# Point defects in crystals that contain bromine, computed maximum gap near the Fermi level and outward shift of the neighbours

Calculated values of maximum gap near the Fermi level and outward shift of the neighbours for 9 point defects in crystals that contain bromine follow. Method: r2SCAN. Program: VASP 6.6.1.

| crystal | crystal structure | defect | max. gap near the Fermi level (eV) | mean outward shift of neighbours (Å) |
|---|---|---|---|---|
| Cs2PtBr6 | Fm-3m | Br vacancy, cell of 35 atoms | 0.850 | 0.05 |
| AgBr | rock salt | Br vacancy, cell of 31 atoms | 1.630 | -0.83 |
| CaBr2 | P4_2/mnm | Ca vacancy, cell of 23 atoms | 5.027 | 0.00 |
| Na6BrClO2 | Fm-3m | Na vacancy, cell of 39 atoms | 2.630 | 0.11 |
| Ca2BrN | R-3m | Ca vacancy, cell of 27 atoms | 2.156 | 0.22 |
| Cs2SnI5Br | I4mm | Cs vacancy, cell of 35 atoms | 0.608 | 0.06 |
| LiBr | wurtzite | Br vacancy, cell of 35 atoms | 3.567 | -0.16 |
| RbBr | rock salt | Br vacancy, cell of 31 atoms | 3.976 | 0.01 |
| Cs2ZrI3Br3 | R3m | Zr vacancy, cell of 35 atoms | 0.676 | -0.07 |

Sorting by the outward shift of the neighbours gives no recognizable order in the maximum gap near the Fermi level. The largest outward shift of the neighbours belongs to the Ca vacancy in Ca2BrN, at 0.22 Å. The smallest outward shift of the neighbours belongs to the Br vacancy in AgBr, at -0.83 Å.